For 21 crystals that contain gallium, we calculated the band gaps with PBEsol+SOC in GPAW, and the results are collected in the table below. Prior to these calculations, all structures were relaxed with r2SCAN. Mean atomic masses were taken from the formulas and are not results of the calculations.

```
crystal         structure  mean atomic mass (u)  band gap (eV)
GaAlN2               P3m1                 31.18          2.913
ScAl2GaO6           P-3m1                 26.46          3.397
GaInN2               P3m1                 53.14          0.305
Ga2AsN                R3m                 57.09          0.000
AlGa2Sb2P            P3m1                 73.49          0.000
GaBSbAs               R3m                 69.30          0.460
NaGaO2           P6_3/mmc                 31.18          1.290
LiGaO2           P6_3/mmc                 27.17          2.794
GaP              wurtzite                 50.35          1.298
Ga4PN3               P3m1                 43.99          0.000
Ga2BSbAs2            P3m1                 70.31          0.569
GaBAs2                R3m                 57.59          0.202
Ta6GaPt              Pm-3                168.81          0.000
Ga4SbN3              P3m1                 55.33          0.000
GaCuO2           P6_3/mmc                 41.32          0.927
Al5Ga3In4As6P6         P1                 59.95          0.615
Ta3Nb3GaPt             R3                135.80          0.000
Nb6GaPt              Pm-3                102.78          0.000
YGaN2                P3m1                 46.66          0.878
Ga4AsN3              P3m1                 49.48          0.000
ScGaN2               P3m1                 35.67          2.108
```

A larger band gap mostly goes together with a lower mean atomic mass. For Al5Ga3In4As6P6 and Ga4PN3, the trend does not hold: the band gap is 0.615 eV for Al5Ga3In4As6P6 and 0.000 eV for Ga4PN3, whereas the mean atomic mass is 59.95 u and 43.99 u, respectively, so the mean atomic mass of Al5Ga3In4As6P6 is higher. The 4 crystals that contain oxygen have a mean band gap of 2.102 eV, compared with 0.550 eV for the rest.